For 9 crystals of the CsCl type we calculated the longitudinal speed of sound, basal-plane product of resistivity and mean free path and Poisson's ratio with PBE, using VASP, and the results are collected in the following table.

```
crystal	longitudinal speed of sound (km/s)	basal-plane product of resistivity and mean free path (×10⁻¹⁶ Ω m²)	Poisson's ratio
AlCo	7.27	17.0	0.2469
BeNi	6.95	6.9	0.2841
ScRu	5.43	6.3	0.3298
AlNi	6.59	7.3	0.3040
FeCo	6.13	7.7	0.2924
AlRu	6.66	5.8	0.2771
AlRh	6.32	17.1	0.2985
ScCu	5.22	9.8	0.3026
MgAg	4.16	9.2	0.3051
```

Of the crystals in the table, AlRh has the largest basal-plane product of resistivity and mean free path, at 17.1 ×10⁻¹⁶ Ω m², and AlRu has the smallest basal-plane product of resistivity and mean free path, at 5.8 ×10⁻¹⁶ Ω m². In this table the basal-plane product of resistivity and mean free path and the longitudinal speed of sound are not related in any clear way. The 4 crystals that contain aluminium have a mean basal-plane product of resistivity and mean free path of 11.8 ×10⁻¹⁶ Ω m², the others one of 8.0 ×10⁻¹⁶ Ω m².